Films that contain tantalum and their density of states near the Fermi level and work function

The table lists density of states near the Fermi level and work function for 15 films that contain tantalum. All values were calculated with optB88-vdW in CP2K 2026.2. The structures used here had earlier been relaxed with PBEsol.

| crystal | crystal structure | film | DOS within 0.2 eV of the Fermi level (states/eV per atom) | work function (eV) |
|---|---|---|---|---|
| HfTa2C3(010) | Immm | 9.0 Å | 0.188 | 3.66 |
| ZrTa2C3(10-10) | P-3m1 | 11.0 Å | 0.286 | 4.76 |
| Ta2NbC3(10-11) | P-62m | 10.0 Å | 0.379 | 4.98 |
| TaNbC2(110) | P4/mmm | 4.5 Å | 0.415 | 3.76 |
| TaTe3Se(110) | – | 9 Å, Se at the surface | 0.436 | 4.29 |
| TaTe3S(110) | – | 9 Å, S at the surface | 0.475 | 4.37 |
| TaNbAsP(100) | Imm2 | 10.1 Å | 0.487 | 4.94 |
| TaNb3AsP3(010) | Cm | 5.0 Å | 0.638 | 4.61 |
| TaIrSi(010) | Pnma | 7.6 Å | 0.656 | 5.15 |
| Sc2TaNbGa4(110) | – | 8 Å, Ta at the surface | 0.756 | 3.97 |
| HfTaSi(010) | Pnma | 7.2 Å | 0.792 | 4.08 |
| TiTaC(11-20) | P3m1 | 10.7 Å | 0.810 | 3.62 |
| Ta2W3Mo(010) | Cmm2 | 6.8 Å | 0.891 | 5.04 |
| Ta3Si2Ge4(001) | C2 | 6.7 Å | 0.897 | 4.48 |
| TaNb(010) | Cmmm | 13.9 Å | 1.351 | 5.01 |

The work function and the density of states near the Fermi level of these crystals vary independently, as far as the table shows. The mean density of states near the Fermi level is 0.416 states/eV per atom among the 5 crystals that contain carbon and 0.738 states/eV per atom among the others.